# Data for crystals that contain oxygen: density and effective electron mass

For 14 crystals that contain oxygen, the density and effective electron mass were calculated with r2SCAN, using VASP 6.6.1. The values are given in the table below.

```
crystal     structure  density (g/cm³)  electron mass (mₑ)
Sc2AlGaO6          R3             4.51               2.449
Zr2SiGeO8        Pmmm             5.21               0.435
Ba2O3          I4_1md             5.57               1.374
Al2SiO5           P-1             3.67               0.417
InAu2BiO4       P-3m1             9.83               0.467
K2O            rutile             2.03               0.417
ZrHfSi2O8        Imm2             6.14               1.286
Sr3ZnO4          Cmmm             5.21               0.331
ZrHf4GeO12       I222             4.35               0.608
Zr2SiSnO8        Imm2             5.56               0.572
Mg2CdGe3O6         Cm             4.61               0.518
HfCdO3           C2/m             8.29               0.422
Li8TeO3         Pm-3m             2.77               0.557
Ba3WO6            R-3             6.21               1.040
```

In this set of crystals, the density shows no clear dependence on the effective electron mass.